## Calculated volume per atom and formation energy: crystals that contain strontium

The table below collects the volume per atom and formation energy for 10 crystals that contain strontium, computed with PET-OMat-S+D3(BJ) in UPET. The mean atomic mass column isn't a calculated result, since it simply follows from the formula. Here the calculations say nothing about whether each crystal can be made. Some of them exist only on paper.

| crystal | structure | mean atomic mass (u) | volume per atom (Å³) | formation energy (eV/atom) |
|---|---|---|---|---|
| SrCaH4 | Pmn2_1 | 22.0 | 12.84 | -0.64 |
| SrGaGeH | P3m1 | 57.7 | 18.70 | -0.54 |
| Sr2PI | R-3m | 83.3 | 33.52 | -1.59 |
| Cs5SrCaP3 | I-4m2 | 88.5 | 37.60 | -0.48 |
| SrCaH4 | P4/mmm | 22.0 | 14.56 | -0.60 |
| SrAgAs | P6_3/mmc | 90.1 | 24.18 | -0.78 |
| SrCaH4 | P4/nmm | 22.0 | 14.55 | -0.60 |
| Sr3Se2S | P-6m2 | 75.5 | 29.12 | -2.12 |
| CsSrICl2 | P4mm | 83.7 | 41.96 | -2.37 |
| SrPbAsI | Pmm2 | 124.2 | 45.53 | -0.70 |

Nothing in the table has a volume per atom above that of SrPbAsI, 45.53 Å³, or below that of SrCaH4 (Pmn2_1), 12.84 Å³. There's a trend here: go to a higher mean atomic mass and the volume per atom tends to be larger too. Not every pair fits. With 90.1 u, SrAgAs has a higher mean atomic mass than Sr2PI (83.3 u), and still its volume per atom of 24.18 Å³ is smaller than that of Sr2PI, 33.52 Å³. On average, the 4 crystals that contain hydrogen come to a volume per atom of 15.16 Å³, while the remaining crystals average 35.32 Å³. A pair worth pointing out is Cs5SrCaP3 and SrAgAs, whose mean atomic mass is nearly equal at 88.5 u and 90.1 u while their volume per atom clearly isn't, at 37.60 Å³ and 24.18 Å³.